## Volume per atom and density for a set of crystals of space group P6_3/mmc

For 12 crystals of space group P6_3/mmc, the volume per atom and density were calculated with RPBE, using VASP. The values are collected below. Mean atomic masses are given for comparison. They follow from the formula and are not an output of the calculations.

```
crystal  volume per atom (Å³)  mean atomic mass (u)  density (g/cm³)
Ir                      14.74                   192            21.66
Pd                      15.81                   106            11.18
Al                      16.87                    27             2.66
Y                       33.98                    89             4.34
Re2C                    11.82                   128            18.00
Sb                      27.95                   122             7.23
Na                      39.68                    23             0.96
Ta                      19.13                   181            15.71
P                       14.88                    31             3.46
Mg                      23.76                    24             1.70
Os                      14.48                   190            21.82
W                       16.74                   184            18.24
```

The largest volume per atom in the set belongs to Na at 39.68 Å³, the smallest to Re2C at 11.82 Å³. In most cases a crystal whose density is higher than another's has a volume per atom that is smaller. This does not hold for Ta against P. With 15.71 g/cm³ its density is higher than the 3.46 g/cm³ of P, but its volume per atom is larger: 19.13 Å³ compared with 14.88 Å³. Ta has the larger volume per atom but still the higher density. This follows from the heavier atoms in Ta: 181 u on average, against 31 u in P. Density is mean atomic mass over volume per atom, and the mass difference outweighs the volume difference.

With RPBE, calculated volumes are usually slightly too large. The densities are therefore slightly too low.